Below are the surface energy and density of states near the Fermi level of 13 films that contain zinc. The values are results of r2SCAN calculations carried out with VASP 6.6.1.

```
crystal         crystal structure    film  surface energy (J/m²)  DOS within 0.2 eV of the Fermi level (states/eV per atom)
ZnNiS4(010)                P2_1/c   5.7 Å                   0.31                                                       0.60
ZnCuTe2(11-20)               P3m1   4.1 Å                   0.34                                                       0.47
ZnCuTeS(11-20)                R3m   5.7 Å                   0.51                                                       0.57
Zn2Ag(10-10)             P6_3/mmc   8.8 Å                   0.98                                                       0.36
LaMg2Zn2(100)              I4/mmm   6.5 Å                   1.00                                                       0.76
Th3LaZn2(110)                Fmm2   7.3 Å                   1.14                                                       1.04
ZnCuAgPt(110)                Pmm2   4.5 Å                   1.16                                                       0.35
ZnAl4Ni(100)                 I422  12.1 Å                   1.22                                                       0.41
ZnCdPt2(110)               P4/mmm   6.1 Å                   1.46                                                       0.28
Zn2C(001)                P4_2/mnm   8.2 Å                   1.51                                                       0.21
ZnGaCuIr(100)               I-4m2   9.5 Å                   1.59                                                       0.32
Zn3Ru(100)                 I4/mmm   9.3 Å                   1.86                                                       0.66
ZnRu2Ge(110)               P4/mmm   4.2 Å                   1.87                                                       1.46
```

Comparing the density of states near the Fermi level with the surface energy for these crystals gives no clear relation.